### Minimum direct gap, ionisation energy and electron affinity of films that contain silver

Using HSE06@PBE in GPAW 26.7.0, minimum direct gap, ionisation energy and electron affinity were calculated for 11 films that contain silver, and the table gives the results. All structures come from an earlier relaxation with r2SCAN, a different method.

```
crystal          crystal structure    film  minimum direct gap (eV)  ionisation energy (eV)  electron affinity (eV)
AgReO4(001)                 I4_1/a   8.5 Å                      3.8                     8.5                   4.753
AgCl(001)                rock salt  16.3 Å                      3.8                     6.6                   4.175
KAgBr2(10-10)                P-3m1   7.3 Å                      3.7                     6.4                   2.836
LuAgSe2(001)            P2_12_12_1   6.7 Å                      3.6                     6.9                   3.484
InAgS2(110)                  I-42d   6.3 Å                      2.6                     6.6                   4.084
Ag2S(010)                     Cmcm  13.9 Å                      2.4                     6.7                   4.265
SrAgSF(100)                 P4/nmm   4.0 Å                      2.3                     5.4                   3.111
GaAgO2(11-20)                 R-3m   4.5 Å                      2.1                     6.3                   4.213
AgInTe2(110)                 I-42d   6.8 Å                      1.9                     5.7                   4.097
GaInAg2Se4(100)                I-4   9.0 Å                      1.6                     6.3                   4.798
Ag4WO4(001)                 I4/mmm   7.3 Å                      0.7                     5.4                   4.722
```

As a rule, a larger minimum direct gap goes with a higher ionisation energy in this table. KAgBr2(10-10) runs against this: its minimum direct gap is larger than that of Ag2S(010) (3.7 eV against 2.4 eV), yet its ionisation energy, 6.4 eV, is lower than the 6.7 eV of Ag2S(010).